The table lists the band gaps of 11 crystals that contain indium, calculated with optB88-vdW in CP2K 2026.2. Structures were not relaxed with the method used here but earlier, with PBEsol. Mean atomic masses come straight from the formula, not from the calculations.

| crystal | structure | mean atomic mass (u) | band gap (eV) |
|---|---|---|---|
| Al2InP3 | I-4m2 | 44 | 1.7 |
| GaInSbAs | Pmm2 | 95 | 0.0 |
| LuScInN3 | I4mm | 63 | 0.5 |
| ScInO3 | P6_3/mmc | 42 | 2.1 |
| GaInSbN | Pmm2 | 80 | 0.0 |
| LaScInN3 | I4mm | 57 | 0.3 |
| Sc2InN3 | Immm | 41 | 1.1 |
| In3Ag4Au | P-6m2 | 122 | 0.0 |
| GaInSbP | Pmm2 | 84 | 0.0 |
| InAlN2 | Cm | 42 | 1.3 |
| In3Cu4Au | P-6m2 | 99 | 0.0 |

Splitting the table, the 3 crystals that contain gallium give a mean band gap of 0.0 eV and the remaining ones 0.9 eV. On the whole, the band gap is smaller where the mean atomic mass is higher. Against this tendency, Al2InP3 has a higher mean atomic mass than Sc2InN3 (44 u against 41 u) and still a larger band gap (1.7 eV against 1.1 eV).